**Calculated formation energies: crystals of space group Imm2 that contain silver**

The table below lists the formation energies of 7 crystals of space group Imm2 that contain silver, calculated with PBE in Quantum ESPRESSO. Keep in mind that the mean atomic mass is given by the formula. It is not an output of the calculations.

```
crystal	mean atomic mass (u)	formation energy (eV/atom)
Ti3Ag	62.9	0.08
CoCu3Ag	71.5	0.22
Na2LiAg2F5	36.4	-2.03
LiAgPdO2	50.6	-0.71
Al2CuAg	56.3	-0.06
KAg2AuO2	80.6	-0.20
TiAg3	92.9	0.14
```

Crystals with a higher mean atomic mass tend to have a higher formation energy as well. Not every pair fits. Take KAg2AuO2 (mean atomic mass 80.6 u, formation energy −0.20 eV/atom) and Ti3Ag (mean atomic mass 62.9 u, formation energy 0.08 eV/atom): KAg2AuO2 has the higher mean atomic mass, yet its formation energy is lower. Of all crystals in the table, CoCu3Ag has the highest formation energy (0.22 eV/atom), and Na2LiAg2F5 has the lowest formation energy (−2.03 eV/atom).